## Computed distance to the site's neighbours and change in volume per atom of point defects in crystals that contain molybdenum

We computed distance to the site's neighbours and change in volume per atom with r2SCAN in VASP for 18 point defects in crystals that contain molybdenum, and the table gives the results.

\begin{tabular}{lrrrr}
\hline
crystal & crystal structure & defect & mean distance to neighbours (Å) & change in volume (\%) \\
\hline
NbMo2 & P-3m1 & 11.1\% Ta & 2.78 & 0.18 \\
Mo & bcc & 6.25\% Sr & 2.83 & 3.44 \\
MoSi2 & P6\_222 & 11.1\% V & 2.58 & -0.67 \\
TiMoC2 & R-3m & B-doped, cell of 28 atoms & 2.20 & 0.59 \\
TaWMoP3 & Amm2 & 16.7\% C & 2.37 & -4.23 \\
Ta2WMoP4 & Cm & 12.5\% As & 2.55 & 1.34 \\
ReMoTe2S2 & Imm2 & 25\% Bi & 2.98 & 1.86 \\
TiMoCN & P3m1 & W-doped, cell of 36 atoms & 2.19 & 0.53 \\
ZrMo2 & cubic Laves & 25\% Hf & 3.18 & -0.46 \\
TaWMo2P4 & Amm2 & 25\% S & 2.47 & -0.07 \\
HfMoN2 & P-6m2 & 25\% Zr & 2.33 & 0.58 \\
Ir3Mo & P6\_3/mmc & 16.7\% Nb & 2.75 & 0.45 \\
MoN & P6\_3mc & Mn-doped, cell of 32 atoms & 2.13 & -1.14 \\
WMo3C4 & P6\_3/mmc & O-doped, cell of 32 atoms & 2.26 & -0.11 \\
W3Mo2N5 & Cm & 16.7\% Ta & 2.18 & 0.61 \\
W4MoN5 & P-6m2 & O-doped, cell of 40 atoms & 2.31 & 1.08 \\
WMoSi4 & P2\_1/m & 6.25\% Bi & 2.76 & 4.35 \\
WMoN2 & P3m1 & 12.5\% S & 2.50 & 4.97 \\
\hline
\end{tabular}

In this table, the distance to the site's neighbours and the change in volume per atom show no clear relation to each other. If we split the table, the 6 crystals that contain nitrogen average 2.27 Å in distance to the site's neighbours, the remaining ones 2.64 Å.